## Results for crystals that contain zinc: density and mean nearest-neighbour distance

Runs in UPET with PET-OMAD-S gave the density and mean nearest-neighbour distance of the 12 crystals that contain zinc listed in the table. Mean atomic masses were taken from the formulas, not from the calculations.

```
crystal             density (g/cm³)  mean atomic mass (u)  mean nearest-neighbour distance (Å)
MgZn4O5 (C2/m)                  6.3                    37                                2.116
Zn4Si3SnP8 (C2)                 3.8                    45                                2.291
Zn3Se2S (Imm2)                  5.0                    64                                2.361
Zn4TeSe2S (P-42m)               5.3                    72                                2.411
TiZnCdSe4 (I-4)                 5.1                    77                                2.440
Zn5CdTe3S3 (P3m1)               5.2                    77                                2.440
Zn2Cd4Se3S3 (Pc)                5.2                    76                                2.456
Zn3HgSe4 (R3m)                  6.2                    89                                2.460
Zn4HgTe2Se2S (R3m)              6.0                    91                                2.481
MgZnCu2 (Heusler)               6.7                    54                                2.594
Zn4SnTe4Se (R3m)                6.5                    97                                2.694
Zn3SnTe4 (P4/mmm)               6.9                   103                                2.826
```

The highest density in the table was found for Zn3SnTe4, at 6.9 g/cm³. The lowest density was that of Zn4Si3SnP8, at 3.8 g/cm³. In most cases, a crystal with a larger mean nearest-neighbour distance also showed a higher density. TiZnCdSe4 and MgZn4O5 were one exception. Although TiZnCdSe4 had the larger mean nearest-neighbour distance (2.440 Å, against 2.116 Å for MgZn4O5), its density of 5.1 g/cm³ was lower than the 6.3 g/cm³ of MgZn4O5.